This page collects 7 cobalt-doped crystals that contain silicon together with their distance to the site's neighbours, change in volume per atom and maximum atomic spin moment, which we calculated with PBEsol using the unnamed code.

```
crystal   crystal structure                      defect  mean distance to neighbours (Å)  change in volume (%)  max. spin moment of an atom (μB)
MnFe2Si             Heusler  Co-doped, cell of 32 atoms                           2.3883                   0.1                               2.5
SiN2                   Pa-3  Co-doped, cell of 48 atoms                           1.9138                   0.3                               0.6
ZrNi2Si2             I4/mmm  Co-doped, cell of 25 atoms                           2.2366                  -0.2                               0.1
RuSi                  P2_13  Co-doped, cell of 32 atoms                           2.6430                  -0.9                               0.6
FeSi              CsCl type  Co-doped, cell of 32 atoms                           2.3742                   0.2                               0.4
Fe11Si5               Pm-3m  Co-doped, cell of 32 atoms                           2.3901                   0.1                               2.6
Si2N2O               Cmc2_1  Co-doped, cell of 40 atoms                           1.8321                   1.5                               2.8
```

The change in volume per atom ranges from -0.9 % for Co-doped RuSi up to 1.5 % for Co-doped Si2N2O. On the whole, the distance to the site's neighbours runs against the change in volume per atom: where the change in volume per atom is larger, the distance to the site's neighbours tends to be smaller. The tendency does not hold for Co-doped MnFe2Si and Co-doped ZrNi2Si2. Although the change in volume per atom of Co-doped MnFe2Si is larger (0.1 % against -0.2 %), its distance to the site's neighbours is larger than that of Co-doped ZrNi2Si2 (2.3883 Å against 2.2366 Å).